# Table of density and lattice parameter a for crystals of space group R3c that contain oxygen

For 12 crystals of space group R3c that contain oxygen we computed the density and lattice parameter a with CHGNet 0.3.0 in the chgnet package, and the results are collected in the table. Unlike the other columns, the mean atomic mass needs no calculation. It follows from the formula.

| crystal | density (g/cm³) | a (Å) | mean atomic mass (u) |
|---|---|---|---|
| LiNbO3 | 4.4 | 5.23 | 30 |
| FeSbO3 | 5.8 | 5.61 | 45 |
| TiVO3 | 4.5 | 5.18 | 29 |
| LaBiO3 | 7.5 | 6.23 | 79 |
| AlFeO3 | 4.5 | 4.99 | 26 |
| TiFeO3 | 4.6 | 5.20 | 30 |
| VInO3 | 6.0 | 5.39 | 43 |
| NaTaO3 | 6.9 | 5.55 | 50 |
| BiFeO3 | 8.1 | 5.63 | 63 |
| ScInO3 | 5.5 | 5.46 | 42 |
| ScBiO3 | 7.1 | 5.78 | 60 |
| ScGaO3 | 4.9 | 5.22 | 33 |

LaBiO3 has the largest lattice parameter a in the table, at 6.23 Å, and AlFeO3 has the smallest lattice parameter a, at 4.99 Å. A larger lattice parameter a is usually found in the crystals with a higher mean atomic mass, although not in every case. The tendency does not hold for VInO3 and ScInO3. The mean atomic mass of VInO3 is higher, 43 u compared with 42 u, but its lattice parameter a, 5.39 Å, is smaller than that of ScInO3, 5.46 Å. The mean lattice parameter a is 5.88 Å among the 3 crystals that contain bismuth and 5.31 Å among the rest.